# Mean nearest-neighbour distance and surface energy computed for a set of films with (001) faces

For this entry we calculated the mean nearest-neighbour distance and surface energy of 8 films with (001) faces, using PET-OMAD-S as implemented in UPET.

| crystal | crystal structure | film | mean nearest-neighbour distance (Å) | surface energy (J/m²) |
|---|---|---|---|---|
| LaTe(001) | rock salt | 9.6 Å | 3.118 | 0.3 |
| Pb3Te2Se(001) | Immm | 6.7 Å | 3.071 | 0.5 |
| LaSe(001) | rock salt | 18.3 Å | 2.972 | 0.5 |
| PdPtSe4(001) | P2_1/c | 5.9 Å | 2.373 | 0.4 |
| ZrC(001) | rock salt | 14.1 Å | 2.287 | 1.8 |
| HfN(001) | rock salt | 18.0 Å | 2.216 | 1.4 |
| AlGaO3(001) | C2/m | 22.0 Å | 1.844 | 2.1 |
| ZnWO4(001) | P2/c | 7.5 Å | 1.844 | 1.2 |

Crystals with a larger mean nearest-neighbour distance tend to have a lower surface energy, though this is a tendency and not a strict rule. Take ZrC(001) (mean nearest-neighbour distance 2.287 Å, surface energy 1.8 J/m²) and ZnWO4(001) (mean nearest-neighbour distance 1.844 Å, surface energy 1.2 J/m²). The first has the larger mean nearest-neighbour distance, but its surface energy is higher, which goes against the trend. For the 3 entries that contain selenium, the mean surface energy comes to 0.5 J/m². For all other entries it is 1.4 J/m². Of all the entries, AlGaO3(001) has the highest surface energy, at 2.1 J/m², and LaTe(001) has the lowest, at 0.3 J/m².